Let's start with the table. It has 6 films that contain palladium, and the net spin moment per atom, work function and density of states near the Fermi level for each come from calculations with LDA in VASP.

```
crystal        crystal structure    film  net moment per atom (μB)  work function (eV)  DOS within 0.2 eV of the Fermi level (states/eV per atom)
CoNi2Pd3(100)               C2/m  12.8 Å                      0.71                 5.4                                                      1.357
CoPd(10-10)                P-3m1   6.8 Å                      1.04                 5.4                                                      1.223
Co2Ni2Pd(110)               I4mm   7.1 Å                      1.03                 5.2                                                      1.290
Ni5Pd2(100)                 C2/m   8.3 Å                      0.56                 5.2                                                      1.804
Co3Pd4(100)                 C2/m  10.5 Å                      1.00                 5.1                                                      1.228
NiPd(11-20)                 R-3m   5.3 Å                      0.56                 5.1                                                      1.764
```

There's a tendency here in the other direction. Where the net spin moment per atom is larger, the density of states near the Fermi level is usually lower. Not every crystal fits, though. Co2Ni2Pd(110) has a net spin moment per atom of 1.03 μB against 1.00 μB for Co3Pd4(100), but its density of states near the Fermi level, at 1.290 states/eV per atom, is higher than the 1.228 states/eV per atom of Co3Pd4(100).